Minimum direct gap and effective electron mass of crystals that contain indium

The table below lists the minimum direct gap and effective electron mass of 6 crystals that contain indium, calculated with PBEsol+D3(BJ) in VASP 6.6.1. The underlying structures are those obtained from an earlier relaxation with r2SCAN.

```
crystal,minimum direct gap (eV),electron mass (mₑ)
InAlSb2 (I-42d),0.48,0.03
GaIn3S6 (R3),0.50,0.06
AlInAs2 (I-42d),0.71,0.05
AlInP2 (I-42d),1.58,0.34
SrIn2Se4 (Cccm),1.72,0.19
Al3InO6 (R-3),3.91,0.37
```

The effective electron mass and the minimum direct gap show a broad tendency to go together. Crystals with a larger effective electron mass mostly also have a larger minimum direct gap. Against this tendency, GaIn3S6 has a larger effective electron mass than AlInAs2 (0.06 mₑ and 0.05 mₑ) but a smaller minimum direct gap (0.50 eV and 0.71 eV). The effective electron mass ranges from 0.03 mₑ for InAlSb2 to 0.37 mₑ for Al3InO6.